Listed below are the ionisation energy, effective electron mass, electron affinity and effective hole mass of 7 single layers that contain selenium. All values were calculated at the PBEsol level, with GPAW 26.7.0 used throughout.

| crystal | ionisation energy (eV) | electron mass (mₑ) | electron affinity (eV) | hole mass (mₑ) |
|---|---|---|---|---|
| Bi2Sb2Te2SeS3 | 5.9 | 0.16 | 4.84 | 0.3 |
| CdBiSe2Cl | 5.7 | 0.17 | 4.93 | 0.4 |
| HgSbSe2S | 5.8 | 0.14 | 5.03 | 0.2 |
| Sc2Te2Se | 5.2 | 0.50 | 5.04 | 0.2 |
| Mo3Se2S4 | 5.7 | 0.51 | 4.01 | 0.6 |
| As4SeS5 | 5.6 | 0.80 | 3.82 | 0.5 |
| As2Se2S | 5.3 | 0.81 | 3.82 | 0.4 |

Where the electron affinity is larger, the effective hole mass is mostly smaller. Mo3Se2S4 goes against this: its electron affinity is larger than that of As2Se2S (4.01 eV against 3.82 eV), yet its effective hole mass is larger (0.6 mₑ against 0.4 mₑ).